I calculated density, mean nearest-neighbour distance and minimum direct gap for 7 crystals that contain indium with LDA, using CP2K. The results are collected in the table below.

| crystal | density (g/cm³) | mean nearest-neighbour distance (Å) | minimum direct gap (eV) |
|---|---|---|---|
| Y2ScInN4 (P4mm) | 6.35 | 2.259 | 0.233 |
| Y2Sc5InN8 (Cmmm) | 5.49 | 2.246 | 0.311 |
| Sc6GaInN8 (C2/m) | 5.39 | 2.166 | 0.494 |
| AlIn3N4 (Cmmm) | 7.78 | 2.182 | 0.508 |
| AlGa4InP6 (P3m1) | 4.08 | 2.359 | 0.914 |
| Al3InP4 (Amm2) | 3.14 | 2.367 | 1.368 |
| Al3InN4 (Amm2) | 4.59 | 1.904 | 2.158 |

As a rule, the density is lower where the minimum direct gap is larger, though not in every case. An exception is AlIn3N4: its minimum direct gap (0.508 eV) is larger than that of Y2Sc5InN8 (0.311 eV), yet its density (7.78 g/cm³) is higher than that of Y2Sc5InN8 (5.49 g/cm³).